What follows are the calculated maximum zone-centre phonon frequency without LO shift and volume per atom of 9 crystals that contain lead. The method was PET-OMat-S+D3(BJ), and the program was UPET.

| crystal | structure | max. phonon at Γ, no LO shift (cm⁻¹) | volume per atom (Å³) |
|---|---|---|---|
| HgPbI4 | P3m1 | 129 | 38.651 |
| HgPbTe2 | R3m | 136 | 37.242 |
| SnPbBr6 | R3 | 196 | 34.069 |
| ZnPbTe2 | P-6m2 | 206 | 35.674 |
| SnPbAs2 | R3m | 238 | 33.816 |
| Mg3PbSe4 | P-43m | 280 | 28.983 |
| MgCdPb2P4 | I-4 | 360 | 26.380 |
| SiPbAs2 | R3m | 425 | 28.524 |
| ZnPbNCl | P3m1 | 701 | 22.448 |

The volume per atom spans a range from 22.448 Å³ for ZnPbNCl to 38.651 Å³ for HgPbI4. As a rule, the volume per atom is smaller where the maximum zone-centre phonon frequency without LO shift is higher. ZnPbTe2 and SnPbBr6 break the pattern. The maximum zone-centre phonon frequency without LO shift of ZnPbTe2, 206 cm⁻¹, is higher than the 196 cm⁻¹ of SnPbBr6. Even so, its volume per atom is larger: 35.674 Å³ against 34.069 Å³.